### Lattice parameter a, Young's modulus and transverse speed of sound in a set of crystals of space group R3 that contain oxygen

Listed here are 14 crystals of space group R3 that contain oxygen with their lattice parameter a, Young's modulus and transverse speed of sound, calculated at the PET-OMat-S level using UPET 0.3.1.

```json
[
  {"crystal": "NbVAg2O6", "a (Å)": 5.504, "Young's modulus (GPa)": 45, "transverse speed of sound (km/s)": 1.593},
  {"crystal": "YFeBi2O6", "a (Å)": 5.833, "Young's modulus (GPa)": 91, "transverse speed of sound (km/s)": 2.128},
  {"crystal": "ScBBi2O6", "a (Å)": 5.405, "Young's modulus (GPa)": 78, "transverse speed of sound (km/s)": 2.137},
  {"crystal": "NaFeBi2O6", "a (Å)": 5.582, "Young's modulus (GPa)": 120, "transverse speed of sound (km/s)": 2.569},
  {"crystal": "Li2TiWO6", "a (Å)": 5.141, "Young's modulus (GPa)": 92, "transverse speed of sound (km/s)": 2.592},
  {"crystal": "Fe2SnPbO6", "a (Å)": 5.484, "Young's modulus (GPa)": 138, "transverse speed of sound (km/s)": 2.721},
  {"crystal": "LaFe2SbO6", "a (Å)": 5.636, "Young's modulus (GPa)": 120, "transverse speed of sound (km/s)": 2.748},
  {"crystal": "Sc2AlBiO6", "a (Å)": 5.395, "Young's modulus (GPa)": 174, "transverse speed of sound (km/s)": 3.390},
  {"crystal": "FeNi2TeO6", "a (Å)": 5.245, "Young's modulus (GPa)": 187, "transverse speed of sound (km/s)": 3.480},
  {"crystal": "ZrMn2SnO6", "a (Å)": 5.455, "Young's modulus (GPa)": 185, "transverse speed of sound (km/s)": 3.569},
  {"crystal": "Ti2ZnNiO6", "a (Å)": 5.105, "Young's modulus (GPa)": 179, "transverse speed of sound (km/s)": 3.679},
  {"crystal": "Li2ZrWO6", "a (Å)": 5.228, "Young's modulus (GPa)": 200, "transverse speed of sound (km/s)": 3.759},
  {"crystal": "ScAl2BiO6", "a (Å)": 5.271, "Young's modulus (GPa)": 226, "transverse speed of sound (km/s)": 3.779},
  {"crystal": "Li2TaAsO6", "a (Å)": 5.061, "Young's modulus (GPa)": 282, "transverse speed of sound (km/s)": 4.377}
]
```

At 5.833 Å, the lattice parameter a of YFeBi2O6 is the largest in the set. The smallest lattice parameter a belongs to Li2TaAsO6, with 5.061 Å. The table shows a general trend of lower transverse speeds of sound in crystals with larger lattice parameters a. The tendency does not hold for ZrMn2SnO6 and Li2TiWO6. The lattice parameter a is 5.455 Å for ZrMn2SnO6 and 5.141 Å for Li2TiWO6, so it is larger for ZrMn2SnO6, whereas the transverse speed of sound of ZrMn2SnO6 (3.569 km/s) is higher than that of Li2TiWO6 (2.592 km/s). The 3 crystals that contain lithium have a mean lattice parameter a of 5.143 Å, and the others one of 5.447 Å. ScBBi2O6 and Sc2AlBiO6 have nearly the same lattice parameter a (5.405 Å and 5.395 Å), yet their transverse speeds of sound differ clearly: 2.137 km/s against 3.390 km/s.